### Computed volume per atom, bulk modulus and Debye temperature across crystals of space group Cmcm

Below are 15 crystals of space group Cmcm with their volume per atom, bulk modulus and Debye temperature. All values were calculated with MACE-MPA-0 using MACE 0.3.16.

```
crystal,volume per atom (Å³),bulk modulus (GPa),elastic Debye temperature (K)
LaSn4,28.08,51.3,181.64
Cu3Se2S,19.11,67.5,248.98
CaSeO4,14.73,57.4,376.14
SnSbClO2,18.49,51.7,228.92
YSc2N3,12.72,186.8,768.96
AlNiRu,12.92,178.0,384.22
Ta2NbC3,11.27,368.2,610.55
MgTeO4,13.76,53.0,384.91
BaCaZr2O6,14.49,147.5,525.93
Na2TeO4,16.16,33.8,282.28
NiCu2Sn,13.85,123.4,304.41
CsBaI3,54.98,11.2,95.13
MgVO3,14.60,101.8,472.22
K2AgBi,36.64,18.7,142.29
YMgGe,22.52,61.4,359.57
```

The highest Debye temperature belongs to YSc2N3 and the lowest Debye temperature to CsBaI3. Where the Debye temperature is higher, the volume per atom is mostly smaller. For BaCaZr2O6 and AlNiRu the order is different: BaCaZr2O6 has the higher Debye temperature (525.93 K versus 384.22 K), while its volume per atom (14.49 Å³) is larger than that of AlNiRu (12.92 Å³).